Table of density and volume per atom for crystals of space group I4/mmm

This table covers 11 crystals of space group I4/mmm. It gives their density and volume per atom, calculated with PBE. The program was VASP. The mass column needs no calculation. The formula fixes it.

```
crystal     density (g/cm³)  volume per atom (Å³)  mean atomic mass (u)
NbW6                   17.3                  16.4                 170.8
Ta3NbAl4                9.2                  16.8                  93.0
SnPb2O4                 9.0                  15.7                  85.3
Ti3Ru2                  7.7                  15.0                  69.1
NdFe2Sb2                7.7                  21.6                  99.9
YGaIn2N4                7.2                  12.8                  55.5
Cd4CI4                  6.7                  26.8                 107.7
Mg2HgSn2S5              4.9                  21.7                  64.7
Li4AsI                  2.8                  22.7                  38.3
Na4AsI                  2.5                  32.3                  49.0
K4AsI                   2.2                  45.7                  59.7
```

The largest volume per atom belongs to K4AsI, at 45.7 Å³. The smallest volume per atom belongs to YGaIn2N4, at 12.8 Å³. As a rule, the volume per atom is smaller where the density is higher. The rule is not strict. Not every pair fits. For Ta3NbAl4 the density is 9.2 g/cm³ and the volume per atom is 16.8 Å³. For YGaIn2N4 they are 7.2 g/cm³ and 12.8 Å³. The volume per atom of Ta3NbAl4 is larger, although its density is higher. The atoms of Ta3NbAl4 take up more room than those of YGaIn2N4. Still, Ta3NbAl4 is the denser crystal. Its atoms are heavier on average: 93.0 u against 55.5 u. That explains the result fully. Series: Li4AsI 22.7 Å³, Na4AsI 32.3 Å³, K4AsI 45.7 Å³. One element is replaced by the next one down its group. Each time the volume per atom grows.